The table below lists the maximum zone-centre phonon frequency without LO shift and mean nearest-neighbour distance of 12 crystals of space group P3m1 that contain nitrogen, which we calculate with PBEsol in VASP.

| crystal | max. phonon at Γ, no LO shift (cm⁻¹) | mean nearest-neighbour distance (Å) |
|---|---|---|
| AlSb2P2N | 485.73 | 2.340 |
| AlAs2P2N | 495.94 | 2.255 |
| GaIn3AsN3 | 545.74 | 2.186 |
| HfMoN | 575.85 | 2.143 |
| NbGaN2 | 598.63 | 1.981 |
| MgGeSbN | 646.62 | 2.121 |
| ScGaIn2N4 | 651.41 | 2.053 |
| MgGeAsN | 681.10 | 2.051 |
| Ga2InN3 | 693.26 | 1.968 |
| MgGePN | 700.23 | 2.017 |
| ScAlIn2N4 | 719.53 | 2.036 |
| CdGeN2 | 818.64 | 1.924 |

Where the maximum zone-centre phonon frequency without LO shift is higher, the mean nearest-neighbour distance is mostly smaller. Compared with NbGaN2, MgGeAsN has a higher maximum zone-centre phonon frequency without LO shift, 681.10 cm⁻¹ against 598.63 cm⁻¹, but a mean nearest-neighbour distance that is larger, 2.051 Å against 1.981 Å. The maximum zone-centre phonon frequency without LO shift ranges from 485.73 cm⁻¹ for AlSb2P2N to 818.64 cm⁻¹ for CdGeN2.